# Calculated maximum gap near the Fermi level and defect formation energy for point defects in crystals that contain silicon

All 11 point defects in crystals that contain silicon in the table were run through Quantum ESPRESSO with PBE to obtain their maximum gap near the Fermi level and defect formation energy.

\begin{tabular}{lrrrr}
\hline
crystal & crystal structure & defect & max. gap near the Fermi level (eV) & defect formation energy (eV) \\
\hline
Si2N2O & Cmc2\_1 & Si vacancy, cell of 29 atoms & 4.1 & 12.5 \\
HfSi2SnO8 & Cmm2 & O vacancy (site 4 of 4), cell of 23 atoms & 1.4 & 5.4 \\
Mg4SiGeO8 & P3m1 & Si-on-Mg antisite (site 1 of 2), cell of 28 atoms & 1.7 & 5.1 \\
ZnSiN2 & R3m & Cu interstitial, cell of 29 atoms & 0.5 & 5.0 \\
Si5GeN8 & Pm & N vacancy (site 2 of 8), cell of 27 atoms & 1.1 & 5.0 \\
Si3GeO8 & C2 & Ge-on-Si antisite (site 1 of 2), cell of 24 atoms & 4.3 & 3.6 \\
Si3N4 & I-43d & H interstitial, cell of 29 atoms & 4.0 & 3.2 \\
MgZnSiO4 & Imma & Si-on-Zn antisite, cell of 28 atoms & 1.7 & 1.0 \\
Si & diamond & Li interstitial, cell of 33 atoms & 0.6 & 0.3 \\
SiGe & Pm & Si-on-Ge antisite (site 1 of 4), cell of 32 atoms & 0.4 & 0.0 \\
Si3Ge3N8 & Pm & Si-on-Ge antisite (site 2 of 3), cell of 28 atoms & 3.1 & -2.5 \\
\hline
\end{tabular}

Knowing the maximum gap near the Fermi level of a crystal here says little about its defect formation energy. Looking down the maximum gap near the Fermi level column, the values run from 0.4 eV for the Si-on-Ge antisite in SiGe to 4.3 eV for the Ge-on-Si antisite in Si3GeO8.

The defects are neutral, and their energies are for atoms exchanged with the pure elements.